# Data on density and volume per atom for crystals of space group Im-3m

Calculations with PBE in VASP give the density and volume per atom of 14 crystals of space group Im-3m, collected in the table. Mean atomic masses follow from the composition and are not outputs of the calculations.

| crystal | mean atomic mass (u) | density (g/cm³) | volume per atom (Å³) |
|---|---|---|---|
| Si6Sn | 41 | 2.2 | 30.3 |
| CuGe6 | 71 | 4.7 | 25.4 |
| AsSe4 | 78 | 5.3 | 24.6 |
| Sn3O | 93 | 6.6 | 23.2 |
| Ta4Rh | 165 | 13.0 | 21.1 |
| Ta4Ge | 159 | 12.7 | 20.9 |
| Y3ScRu4 | 89 | 7.8 | 19.0 |
| Ta3As4 | 120 | 10.8 | 18.6 |
| Cu4W | 88 | 8.0 | 18.1 |
| SnC4 | 33 | 4.2 | 13.3 |
| Co4F | 51 | 6.5 | 13.0 |
| ReC6 | 37 | 5.5 | 11.2 |
| Be | 9 | 1.4 | 10.7 |
| C4N | 12 | 2.8 | 7.4 |

A higher mean atomic mass mostly goes with a higher density. Compared with SnC4, Si6Sn has a higher mean atomic mass, 41 u against 33 u, and nevertheless a lower density, 2.2 g/cm³ against 4.2 g/cm³. Heavier atoms would raise the density of Si6Sn, but they occupy 30.3 Å³ each, compared with 13.3 Å³ in SnC4. The larger volume per atom makes Si6Sn the less dense of the two. At the extremes of density lie Ta4Rh, with 13.0 g/cm³, and Be, with 1.4 g/cm³. Averaged over the 3 crystals that contain tantalum, the density is 12.2 g/cm³. The remaining crystals average 5.0 g/cm³.

Volumes obtained with PBE tend to exceed experimental values by a small margin, which lowers the calculated densities accordingly.